The following table summarises the maximum shift of a host atom, outward shift of the neighbours and density of states near the Fermi level obtained so far for 10 point defects in crystals that contain niobium. Every value comes from a calculation with PBE, run in Quantum ESPRESSO 7.5.

| crystal | crystal structure | defect | max. shift of a host atom (Å) | mean outward shift of neighbours (Å) | DOS within 0.4 eV of the Fermi level (states/eV per atom) |
|---|---|---|---|---|---|
| Ti3NbB4 | Pm | B vacancy (site 1 of 4), −2.4% biaxial strain in the (010) plane, cell of 31 atoms | 0.173 | 0.17 | 0.5 |
| Ti2NbN3 | Immm | N vacancy (site 2 of 2), cell of 29 atoms | 0.085 | 0.07 | 0.4 |
| TiNb2Mo2N5 | P3m1 | Nb vacancy (site 1 of 2), cell of 39 atoms | 0.323 | 0.09 | 0.4 |
| TiTa2Nb2C5 | Cm | C vacancy (site 1 of 5), cell of 29 atoms | 0.134 | 0.11 | 0.3 |
| TiNbSi4 | Amm2 | Si vacancy (site 3 of 4), cell of 29 atoms | 0.165 | -0.03 | 0.3 |
| NbMoN2 | P6_3/mmc | Nb-on-Mo antisite, cell of 32 atoms | 0.016 | 0.01 | 0.3 |
| TaNb4CN4 | P3m1 | N vacancy (site 4 of 4), cell of 39 atoms | 0.027 | 0.02 | 0.3 |
| NbN | WC type | N vacancy, cell of 35 atoms | 0.018 | 0.01 | 0.2 |
| TaNb2N3 | P-6m2 | Nb-on-Ta antisite, cell of 24 atoms | 0.012 | 0.01 | 0.1 |
| TaNbN2 | P-6m2 | Ta-on-Nb antisite, cell of 36 atoms | 0.012 | -0.01 | 0.1 |

The outward shift of the neighbours ranges from -0.03 Å for the Si vacancy in TiNbSi4 up to 0.17 Å for the B vacancy in Ti3NbB4. Looking across the table, the outward shift of the neighbours and the density of states near the Fermi level mostly move together, so that a larger outward shift of the neighbours usually comes with a higher density of states near the Fermi level. The comparison between the Nb-on-Ta antisite in TaNb2N3 and the Si vacancy in TiNbSi4 runs the other way. Although the outward shift of the neighbours of the Nb-on-Ta antisite in TaNb2N3 is larger, at 0.01 Å against -0.03 Å, its density of states near the Fermi level is lower, at 0.1 states/eV per atom against 0.3 states/eV per atom.